### Calculated minimum direct gap, reflectance at 589 nm and median optical transition energy for crystals of four elements

We calculated minimum direct gap, reflectance at 589 nm and median optical transition energy for 9 crystals of four elements with mTASK in VASP, and the results are collected in the table below. Structural relaxation was done separately and earlier, with r2SCAN.

| crystal | structure | minimum direct gap (eV) | reflectance at 589 nm (%) | median optical transition energy (eV) |
|---|---|---|---|---|
| CaMg2PN | P4/mmm | 1.7 | 22 | 5.761 |
| CaMg2AsN | P4/mmm | 1.4 | 23 | 5.512 |
| SrCaZr2O6 | P4/mmm | 5.0 | 9 | 10.271 |
| Ga2TeSeS | Cc | 3.2 | 17 | 6.693 |
| CaMg2BiN | P4/mmm | 0.9 | 28 | 4.662 |
| Sc2In2Sb3F3 | C2 | 0.4 | 38 | 2.569 |
| Sc2In2P3F3 | C2 | 1.6 | 24 | 4.754 |
| CaMg2SbN | P4/mmm | 1.2 | 26 | 4.924 |
| SrCaSn2O6 | P4/mmm | 3.2 | 8 | 11.465 |

Of all the crystals listed, SrCaSn2O6 has the highest median optical transition energy (11.465 eV) and Sc2In2Sb3F3 the lowest (2.569 eV). In most cases a higher median optical transition energy goes along with a lower reflectance at 589 nm. CaMg2SbN and Sc2In2P3F3 are a case where it does not hold. CaMg2SbN has 4.924 eV for median optical transition energy and Sc2In2P3F3 has 4.754 eV, yet the reflectance at 589 nm of CaMg2SbN is higher, at 26 % against 24 %. The series CaMg2PN 5.761 eV, CaMg2AsN 5.512 eV, CaMg2SbN 4.924 eV, CaMg2BiN 4.662 eV swaps one element for the next one down its group, and the median optical transition energy goes down each time. Averaged over the 6 crystals that contain calcium, the median optical transition energy is 7.099 eV. The others average 4.672 eV. Whether all of these crystals can be made is not something these calculations reveal, and some of them have only been described on paper.